Computed defect formation energy and density of states near the Fermi level across point defects in crystals that contain vanadium

Below are the calculated defect formation energy and density of states near the Fermi level of 11 point defects in crystals that contain vanadium. All values were obtained with PBEsol in SIESTA.

```
crystal,crystal structure,defect,defect formation energy (eV),DOS within 0.4 eV of the Fermi level (states/eV per atom)
V2O3,R-3c,"V vacancy, cell of 39 atoms",-3.88,0.54
VO2,P4_2/mnm,"V vacancy, cell of 23 atoms",-2.78,0.32
TiVCN,R3m,"N vacancy, cell of 27 atoms",2.36,0.44
VWS4,–,"S vacancy (next to 2 V and 1 W), sheet, cell of 35 atoms",2.45,0.39
V13Ni3,P4/mmm,"Ni vacancy (site 2 of 3), cell of 31 atoms",2.46,1.20
Hf2NbVO8,Cmm2,"Nb-on-Hf antisite (site 1 of 2), cell of 24 atoms",2.73,0.35
V2N,P-31m,"N vacancy (site 2 of 2), cell of 26 atoms",4.25,0.69
Zr2V2SiGe,P4mm,"Ge vacancy, cell of 23 atoms",4.32,0.71
NbVO4,I4_1md,"Nb vacancy, cell of 35 atoms",4.60,0.31
NbV3O8,Cmmm,"O vacancy (site 2 of 3), cell of 23 atoms",4.69,0.47
TiVO4,Cmmm,"Ti vacancy, cell of 23 atoms",7.97,0.05
```

The defect formation energy varies without clear dependence on the density of states near the Fermi level in this table. Of the crystals listed, the Ti vacancy in TiVO4 has the highest defect formation energy (7.97 eV) and the V vacancy in V2O3 the lowest defect formation energy (-3.88 eV).

Defect energies are for neutral defects, with atoms exchanged with the pure elements.